Computed mean nearest-neighbour distance and density across a set of crystals of space group P6_222

For each of 11 crystals of space group P6_222, the following table gives the mean nearest-neighbour distance and density as calculated with PET-MAD-S 1.6 in UPET 0.3.1.

| crystal | mean nearest-neighbour distance (Å) | density (g/cm³) |
|---|---|---|
| MoSn2 | 2.8758 | 9.5 |
| TaSi2 | 2.5651 | 9.2 |
| HfSn2 | 2.9804 | 10.4 |
| SnO2 | 1.9239 | 3.7 |
| BeF2 | 1.5447 | 2.1 |
| WC2 | 2.1494 | 13.2 |
| WSn2 | 2.8925 | 12.1 |
| GeO2 | 1.7289 | 3.5 |
| Mg2Cu | 2.6756 | 3.5 |
| WPb2 | 2.9971 | 14.9 |
| TiO2 | 1.8083 | 2.2 |

With 14.9 g/cm³, WPb2 shows the highest density in the table, while the lowest density, 2.1 g/cm³, belongs to BeF2. Moving to entries with a higher density, one usually finds that the mean nearest-neighbour distance is larger as well. One deviation concerns WC2 and MoSn2, where the density is higher for WC2 (13.2 g/cm³, compared with 9.5 g/cm³ for MoSn2) but the mean nearest-neighbour distance of WC2 (2.1494 Å) is smaller than that of MoSn2 (2.8758 Å). Averaged over the 3 entries that contain tungsten, the density is 13.4 g/cm³, whereas the remaining crystals average 5.5 g/cm³.